## Crystals of space group Pm-3: calculated lattice parameter a and density

Calculations with MACE-MPA-0 in MACE 0.3.16 provided the lattice parameter a and density of the 13 crystals of space group Pm-3 listed here. The mean atomic mass is derived from the composition and does not depend on the calculations.

| crystal | mean atomic mass (u) | a (Å) | density (g/cm³) |
|---|---|---|---|
| V6SiAs | 51 | 4.69 | 6.59 |
| V6CoNi | 53 | 4.64 | 7.04 |
| V6FeGe | 54 | 4.67 | 7.08 |
| V6GaGe | 56 | 4.75 | 6.95 |
| V6AuSi | 66 | 4.79 | 8.04 |
| V6FeAu | 70 | 4.76 | 8.62 |
| Nb6GaGe | 87 | 5.16 | 8.44 |
| CaPt6PbO8 | 97 | 5.88 | 12.63 |
| Nb6AlPt | 97 | 5.20 | 9.21 |
| RhIrMo6 | 109 | 4.97 | 11.79 |
| Nb6AuPt | 119 | 5.21 | 11.15 |
| Ta6AlPt | 163 | 5.16 | 15.84 |
| Ta6GaPb | 170 | 5.23 | 15.80 |

The lattice parameter a ranges from 4.64 Å for V6CoNi to 5.88 Å for CaPt6PbO8. Crystals with a higher mean atomic mass mostly have a larger lattice parameter a as well. Ta6AlPt does not follow this tendency: its mean atomic mass is higher than that of CaPt6PbO8 (163 u compared with 97 u), yet its lattice parameter a is smaller (5.16 Å compared with 5.88 Å). Averaged over the 6 crystals that contain vanadium, the lattice parameter a is 4.72 Å, compared with 5.26 Å for the rest.